We calculated the distance to the site's neighbours and density of states near the Fermi level of 12 point defects in crystals that contain nitrogen with r2SCAN, using the unnamed code. The results are shown in the table below.

| crystal | crystal structure | defect | mean distance to neighbours (Å) | DOS within 0.4 eV of the Fermi level (states/eV per atom) |
|---|---|---|---|---|
| Ta4Nb4CN3 | P3m1 | Sb-doped, cell of 48 atoms | 2.721 | 0.426 |
| ZrV2CN2 | P3m1 | 25% S | 2.601 | 0.637 |
| Hf3TaNb2N6 | P3m1 | 5.56% S | 2.396 | 0.300 |
| NbN | WC type | Pd-doped, cell of 36 atoms | 2.388 | 0.162 |
| HfTaNb4N6 | Amm2 | P-doped, cell of 24 atoms | 2.372 | 0.289 |
| TaMoN2 | P-3m1 | 12.5% P | 2.358 | 0.402 |
| Zr2Hf3N5 | R-3m | W-doped, cell of 30 atoms | 2.279 | 0.295 |
| Zr5HfN6 | P2/m | C-doped, cell of 24 atoms | 2.279 | 0.302 |
| MoN | P6_3mc | 12.5% Ir | 2.256 | 0.348 |
| TiTaCN | R3m | Sb-doped, cell of 28 atoms | 2.227 | 0.307 |
| ZrHfTi4N6 | C2/m | 8.33% C | 2.182 | 0.366 |
| Ti2N | rutile | 12.5% V | 2.015 | 0.488 |

Of all the crystals in the table, ZrV2CN2 with 25% S has the highest density of states near the Fermi level, at 0.637 states/eV per atom, and Pd-doped NbN has the lowest density of states near the Fermi level, at 0.162 states/eV per atom. The density of states near the Fermi level and the distance to the site's neighbours show no clear connection in these results. If we pick out the 3 crystals that contain carbon, their mean density of states near the Fermi level comes to 0.457 states/eV per atom. The others have a mean density of states near the Fermi level of 0.328 states/eV per atom.